## Films that contain oxygen, density of states near the Fermi level and work function from calculation

Table contents: density of states near the Fermi level and work function of 9 films that contain oxygen, from LDA calculations performed with CP2K. Input structures were relaxed with r2SCAN in a separate step.

| crystal | crystal structure | film | DOS within 0.2 eV of the Fermi level (states/eV per atom) | work function (eV) |
|---|---|---|---|---|
| Cd5HgO6(010) | C2/m | 15.0 Å | 0.176 | 5.2 |
| Ca2CuO3(100) | Immm | 9.7 Å | 0.208 | 3.0 |
| NaNiO2(100) | C2/m | 7.5 Å | 0.314 | 5.6 |
| Sc2CO(10-10) | R-3m | 4.6 Å | 0.349 | 4.0 |
| VO2(100) | P4_2/mnm | 4.5 Å | 0.422 | 5.9 |
| NaMoO2(11-20) | R-3m | 4.2 Å | 0.572 | 2.8 |
| ZrO(10-11) | P-62m | 5.2 Å | 0.629 | 3.5 |
| Ag3O4(010) | P2_1/c | 4.6 Å | 0.859 | 6.7 |
| Sc6In2O(111) | Fm-3m | 20.5 Å | 1.196 | 4.0 |

The largest work function is found for Ag3O4(010), the smallest work function for NaMoO2(11-20). Density of states near the Fermi level varies independently of work function across the listed crystals, as far as the table shows.